# Maximum atomic spin moment, distance to the site's neighbours, gap between filled and empty levels and change in volume per atom across a set of point defects in crystals that contain gallium

Below, 9 point defects in crystals that contain gallium are compared by their maximum atomic spin moment, distance to the site's neighbours, gap between filled and empty levels and change in volume per atom, each calculated with HSE06 as implemented in the unnamed plane-wave code.

| crystal | crystal structure | defect | max. spin moment of an atom (μB) | mean distance to neighbours (Å) | gap between filled and empty levels (eV) | change in volume (%) |
|---|---|---|---|---|---|---|
| LaGaS2O | Pbcm | P-doped, cell of 40 atoms | 0.34 | 2.26 | 1.060 | 3.7 |
| GaP | zinc blende | Se-doped, cell of 32 atoms | 0.32 | 2.59 | 0.634 | 1.7 |
| ZnGa2S4 | P-42m | P-doped, cell of 28 atoms | 0.47 | 2.34 | 1.779 | 0.9 |
| GaN | zinc blende | 12.5% Cr | 2.58 | 1.95 | 0.000 | 0.6 |
| GaCuSe2 | I-42d | 10% Pt | 0.51 | 2.49 | 0.991 | 0.5 |
| NbGaO4 | P2/c | Mo-doped, cell of 48 atoms | 0.57 | 1.97 | 1.925 | -0.1 |
| InGaZnO4 | R3m | Ag-doped, cell of 28 atoms | 0.81 | 2.19 | 1.750 | -0.2 |
| Ga2Te3 | I4_1md | As-doped, cell of 30 atoms | 0.46 | 2.46 | 0.811 | -0.5 |
| GaFe2AgTe4 | I-42m | Rh-doped, cell of 32 atoms | 3.60 | 2.65 | 1.198 | -0.5 |

The maximum atomic spin moment does not follow the gap between filled and empty levels in any clear way across this set. Splitting the table helps here: the 3 crystals that contain oxygen average 1.578 eV in gap between filled and empty levels, the remaining ones 0.902 eV.